## Surface energy and mean nearest-neighbour distance of films that contain copper

Below are 7 films that contain copper. For each one the table gives the surface energy and mean nearest-neighbour distance, as calculated with PBE in Quantum ESPRESSO.

| crystal | crystal structure | film | surface energy (J/m²) | mean nearest-neighbour distance (Å) |
|---|---|---|---|---|
| AlCu5(001) | P2/m | 6.3 Å | 1.341 | 2.57 |
| Cu3Pt(110) | Pmmm | 4.3 Å | 1.405 | 2.59 |
| Zn3CuAg(11-20) | P3m1 | 4.2 Å | 0.743 | 2.54 |
| MgCuAs(001) | P4/nmm | 12.6 Å | 0.553 | 2.63 |
| CuInS2(110) | I-42d | 3.9 Å | 0.322 | 2.32 |
| AlNiCu(100) | I4mm | 5.9 Å | 1.820 | 2.44 |
| MnCu(11-20) | R-3m | 9.0 Å | 1.568 | 2.56 |

Knowing the surface energy of a crystal in this set tells you little about its mean nearest-neighbour distance.